Crystals of space group P4mm: Fermi velocity and volume per atom

Here are 6 crystals of space group P4mm with their Fermi velocity and volume per atom. Every value comes from a PBE calculation in VASP 6.6.1.

```
crystal   mean Fermi velocity (×10⁵ m/s)  volume per atom (Å³)
AlInCoRu                           2.960                 14.40
AlCoRuGe                           4.191                 12.89
PtRuSiGe                           4.443                 14.58
HfTaZnPt                           3.639                 17.39
CrAlInCu                           4.290                 15.57
ZnCoNiSn                           4.524                 13.89
```

In this table, Fermi velocity and volume per atom show no clear relation. HfTaZnPt has the largest volume per atom in the table, 17.39 Å³, while AlCoRuGe has the smallest, 12.89 Å³. Split the table: the 3 crystals that contain cobalt average 13.73 Å³ in volume per atom, the remaining ones 15.85 Å³. Keep in mind that PBE usually overestimates volumes a little. The densities are then a little too low.